**Table of density of states near the Fermi level, lattice parameter a and entropy at 298 K for crystals with the rock-salt structure**

Below you find the density of states near the Fermi level, lattice parameter a and entropy at 298 K of 12 crystals with the rock-salt structure. None of these values were measured. They were calculated with PBEsol in VASP.

| crystal | DOS within 0.2 eV of the Fermi level (states/eV per atom) | a (Å) | entropy at 298 K (J/(K·mol of atoms)) |
|---|---|---|---|
| InTe | 0.45 | 6.161 | 50 |
| SnSb | 0.44 | 6.090 | 48 |
| ScBi | 0.20 | 5.941 | 41 |
| ScSb | 0.18 | 5.809 | 36 |
| LuS | 0.41 | 5.315 | 34 |
| LaP | 0.13 | 5.977 | 33 |
| ScAs | 0.14 | 5.417 | 30 |
| LuN | 0.04 | 4.698 | 23 |
| ScP | 0.13 | 5.254 | 23 |
| ZrB | 0.58 | 4.864 | 21 |
| TiB | 0.60 | 4.490 | 16 |
| ScN | 0.03 | 4.473 | 15 |

There is a tendency in the table. Crystals with a larger lattice parameter a generally show a higher entropy at 298 K. It holds for most crystals, but not necessarily for all. The trend has exceptions, and LaP and ScSb are one example. LaP has a larger lattice parameter a than ScSb (5.977 Å versus 5.809 Å). Still, the entropy at 298 K of LaP is lower (33 J/(K·mol of atoms) versus 36 J/(K·mol of atoms)). Which crystal has the highest entropy at 298 K? The answer is InTe, with 50 J/(K·mol of atoms). The lowest entropy at 298 K is found for ScN, with 15 J/(K·mol of atoms).